For 8 crystals that contain tin we have calculated the densities of states near the Fermi level with PBEsol+D3(BJ), and the runs were done in VASP. The results are tabulated below. These runs used structures relaxed previously with PBE. The mean atomic mass is not a calculated result. It follows directly from the formula.

| crystal | structure | DOS within 0.2 eV of the Fermi level (states/eV per atom) | mean atomic mass (u) |
|---|---|---|---|
| CdSnP2 | R3m | 0.154 | 73 |
| Si2Ge2SnC | Cm | 0.172 | 55 |
| Si2Ge2SnC | Imm2 | 0.228 | 55 |
| CuAg2Sn | P2_1/m | 0.264 | 99 |
| Li3Ag3Sn2 | Pmm2 | 0.265 | 73 |
| Cu3AuSn4 | P-3m1 | 0.351 | 108 |
| Zn2AuSn2 | Ccc2 | 0.394 | 113 |
| LuGaSn | Imma | 0.522 | 121 |

For density of states near the Fermi level, the extremes are LuGaSn at 0.522 states/eV per atom and CdSnP2 at 0.154 states/eV per atom, the former being the highest and the latter the lowest in the set. On the whole, crystals with a higher mean atomic mass also have a higher density of states near the Fermi level. The tendency is not without exceptions. It does not hold for CdSnP2 against Si2Ge2SnC (Imm2): mean atomic mass 73 u against 55 u, but density of states near the Fermi level 0.154 states/eV per atom against 0.228 states/eV per atom, so the density of states near the Fermi level of CdSnP2 is lower.